This table holds volume per atom and density for 7 crystals of space group I-4. The values come from MACE-MPA-0 calculations run in MACE. The mean atomic mass needs no calculation, since the formula already fixes it.

```
crystal	volume per atom (Å³)	density (g/cm³)	mean atomic mass (u)
MgCu4O5	11.8	5.049	36
ZnCu2SiS4	18.4	3.925	44
ScZr2TaO8	11.5	6.454	45
MnGa2S4	22.3	3.426	46
AlIn2AsN4	14.5	5.561	48
Gd2WSiO8	12.4	7.312	55
K2CdSiSe4	30.9	3.593	67
```

For the volume per atom, the two ends of the table are ScZr2TaO8 at 11.5 Å³ and K2CdSiSe4 at 30.9 Å³. The volume per atom and the density tend to move in opposite directions: a larger volume per atom usually comes with a lower density. An exception appears with AlIn2AsN4 (volume per atom 14.5 Å³, density 5.561 g/cm³) and MgCu4O5 (volume per atom 11.8 Å³, density 5.049 g/cm³): the crystal with the larger volume per atom, AlIn2AsN4, has the higher density. The higher density of AlIn2AsN4 comes from its heavier atoms: the mean atomic mass is 48 u for AlIn2AsN4 and 36 u for MgCu4O5. This outweighs the larger volume per atom of AlIn2AsN4. For the 3 crystals that contain oxygen, the mean volume per atom is 11.9 Å³. For all other crystals it is 21.5 Å³.